The table lists the defect formation energy and gap between filled and empty levels of 6 manganese vacancies in crystals that contain oxygen, calculated with PBEsol in VASP.

| crystal | crystal structure | defect | defect formation energy (eV) | gap between filled and empty levels (eV) |
|---|---|---|---|---|
| Sr2MnO4 | I4/mmm | Mn vacancy, cell of 27 atoms | 8.586 | 0.0 |
| BaSrMn2O6 | P6_3/mmc | Mn vacancy, cell of 39 atoms | 5.853 | 0.0 |
| Y2Mn2O7 | Fd-3m | Mn vacancy, cell of 43 atoms | 9.861 | 0.0 |
| Mn2O3 | Ia-3 | Mn vacancy (site 1 of 2), cell of 39 atoms | 1.944 | 0.1 |
| LiMnO2 | Fddd | Mn vacancy, cell of 31 atoms | 1.971 | 0.3 |
| MnH2O2 | – | Mn vacancy, sheet, cell of 34 atoms | -0.558 | 0.5 |

Where the defect formation energy is higher, the gap between filled and empty levels is mostly smaller. Against this, the Mn vacancy in LiMnO2 has a higher defect formation energy than the Mn vacancy in Mn2O3 (1.971 eV against 1.944 eV) but a larger gap between filled and empty levels (0.3 eV against 0.1 eV). Each defect is neutral, and its energy is for exchange of atoms with the pure elements.